Below are the calculated maximum gap near the Fermi level and maximum atomic spin moment of 9 point defects in crystals that contain nitrogen. All values come from AM05 calculations in VASP 6.6.1. The geometries were taken from an earlier relaxation with r2SCAN.

\begin{tabular}{lrrrr}
\hline
crystal & crystal structure & defect & max. gap near the Fermi level (eV) & max. spin moment of an atom (μB) \\
\hline
CuBC4N4 & P-43m & Cd-doped, cell of 40 atoms & 2.92 & 0.040 \\
Mg3BN3 & P4/mmm & B interstitial, cell of 57 atoms & 0.61 & 0.063 \\
YGa2InN4 & I-4 & Ca-doped, cell of 32 atoms & 1.11 & 0.153 \\
MgCN2 & R-3m & Ag-doped, cell of 64 atoms & 3.22 & 0.256 \\
SiN2 & Pa-3 & Cl-doped, cell of 48 atoms & 2.43 & 0.271 \\
AlN & zinc blende & C-doped, cell of 54 atoms & 2.38 & 0.281 \\
NaCNO & R3m & N vacancy, cell of 51 atoms & 4.28 & 0.311 \\
AgBC4N4 & P-43m & Se-doped, cell of 40 atoms & 2.57 & 0.338 \\
Sc3Al2GaN6 & R3 & Sc vacancy, cell of 23 atoms & 1.78 & 0.490 \\
\hline
\end{tabular}

The maximum gap near the Fermi level ranges from 0.61 eV for the B interstitial in Mg3BN3 to 4.28 eV for the N vacancy in NaCNO. In this table, the maximum atomic spin moment and the maximum gap near the Fermi level show no clear relation.